Computed effective hole mass and mean nearest-neighbour distance for a set of single layers

The following table contains calculated values of effective hole mass and mean nearest-neighbour distance for 9 single layers. The calculations were carried out in VASP with PBEsol.

| crystal | hole mass (mₑ) | mean nearest-neighbour distance (Å) |
|---|---|---|
| PdSeO3 | 2.2 | 1.788 |
| Pt3SnSe8 | 0.6 | 2.520 |
| Mo4Te3Se4S | 0.7 | 2.522 |
| Ga2InTeSe2 | 0.2 | 2.528 |
| ZrSn2S6 | 0.3 | 2.568 |
| ScSbSe3 | 0.4 | 2.709 |
| Sc2GeTe4 | 0.3 | 2.828 |
| ZrTe2I2 | 0.6 | 2.843 |
| CdI2 | 1.4 | 2.976 |

Of all crystals in the table, PdSeO3 has the largest effective hole mass, 2.2 mₑ, while Ga2InTeSe2 has the smallest effective hole mass, 0.2 mₑ. The mean nearest-neighbour distance does not follow the effective hole mass in any clear way for the crystals listed here.